For 8 films with (11-20) faces that contain chlorine, ionisation energy, electron affinity, band gap and surface energy were calculated with PBEsol using SIESTA and are tabulated below.

\begin{tabular}{lrrrrrr}
\hline
crystal & crystal structure & film & ionisation energy (eV) & electron affinity (eV) & band gap (eV) & surface energy (J/m²) \\
\hline
RbBa2PCl2(11-20) & P-6m2 & 6.7 Å & 1.8 & 1.226 & 0.56 & 0.568 \\
Ca2NCl(11-20) & P-3m1 & 5.4 Å & 2.1 & 1.370 & 0.72 & 1.116 \\
Cs2TiPCl(11-20) & P-6m2 & 6.4 Å & 2.5 & 2.371 & 0.17 & 0.181 \\
Na2HCl(11-20) & R-3m & 3.7 Å & 4.6 & 0.762 & 3.85 & 0.325 \\
Cs3BrCl2(11-20) & P-3m1 & 9.9 Å & 5.1 & 0.682 & 4.37 & 0.225 \\
CuAgBrCl(11-20) & P3m1 & 4.0 Å & 5.3 & 3.372 & 1.90 & 0.159 \\
Cs2TiBr3Cl3(11-20) & R3m & 3.7 Å & 6.3 & 4.335 & 1.95 & 0.145 \\
Li4BrCl3(11-20) & R-3m & 3.7 Å & 6.6 & 1.363 & 5.19 & 0.350 \\
\hline
\end{tabular}

Li4BrCl3(11-20) has the largest band gap (5.19 eV), Cs2TiPCl(11-20) the smallest band gap (0.17 eV). Crystals with a higher ionisation energy mostly have a larger band gap. CuAgBrCl(11-20) is an exception: its ionisation energy is higher than that of Na2HCl(11-20) (5.3 eV against 4.6 eV), yet its band gap is smaller (1.90 eV against 3.85 eV). Cs2TiBr3Cl3(11-20) and Cs3BrCl2(11-20) also depart from the tendency: the ionisation energy of Cs2TiBr3Cl3(11-20) is higher (6.3 eV against 5.1 eV), but its band gap is smaller (1.95 eV against 4.37 eV). The 4 crystals that contain bromine have a mean band gap of 3.35 eV, the others one of 1.32 eV.